### Lattice parameter a and Fermi velocity of crystals of the NiAs type

Here we compare 8 crystals of the NiAs type by their lattice parameter a and Fermi velocity. All values come from calculations with SCAN in VASP 6.6.1.

| crystal | a (Å) | mean Fermi velocity (×10⁵ m/s) |
|---|---|---|
| NbAs | 3.420 | 2.7 |
| MoN | 2.894 | 3.5 |
| NiS | 3.405 | 3.5 |
| TiN | 2.933 | 4.6 |
| NiBi | 4.083 | 6.5 |
| NiAs | 3.577 | 6.6 |
| NiSb | 3.907 | 7.2 |
| PdSn | 4.083 | 8.5 |

When one element moves down its group and the rest stays the same, the lattice parameter a increases each time: NiAs 3.577 Å, NiSb 3.907 Å, NiBi 4.083 Å. In most cases, a crystal with a higher Fermi velocity also shows a larger lattice parameter a. TiN runs against this tendency: its Fermi velocity is higher than that of NbAs (4.6 ×10⁵ m/s against 2.7 ×10⁵ m/s), yet its lattice parameter a is smaller (2.933 Å against 3.420 Å). Crystals that contain nickel, 4 in this table, reach a mean lattice parameter a of 3.743 Å, while the others average 3.333 Å.